Calculated values of the bulk modulus, minimum optical phonon frequency and Poisson's ratio are reported here for 6 crystals of four elements. All calculations were carried out in UPET 0.3.1 at the PET-MAD-S 1.6 level.

```
crystal      structure  bulk modulus (GPa)  min. optical phonon at Γ (cm⁻¹)  Poisson's ratio
Ti2TaNbN4         Cmmm                 265                          −215.23             0.31
Ti2NbCN2          Imm2                 259                           165.04             0.26
HfW2MoSi5           Cm                 195                            99.95             0.29
Ta2W2Si5Ge3         Pm                 168                           116.44             0.17
NaPdPtSb          P3m1                  80                            95.13             0.41
LuCuHgAs2         P3m1                  66                            34.80             0.31
```

Where the Poisson's ratio is higher, the minimum optical phonon frequency is mostly lower. One exception is given by NaPdPtSb, whose Poisson's ratio (0.41) is higher than that of Ti2TaNbN4 (0.31) while its minimum optical phonon frequency (95.13 cm⁻¹) is higher than that of Ti2TaNbN4 (−215.23 cm⁻¹). The highest minimum optical phonon frequency in the table is found for Ti2NbCN2 (165.04 cm⁻¹), the lowest for Ti2TaNbN4 (−215.23 cm⁻¹). Where a phonon frequency in the table is negative, it is imaginary, and the structure is thereby shown not to be stable in this form. Whether every one of these crystals can be made cannot be determined from such calculations. Some are known only on paper.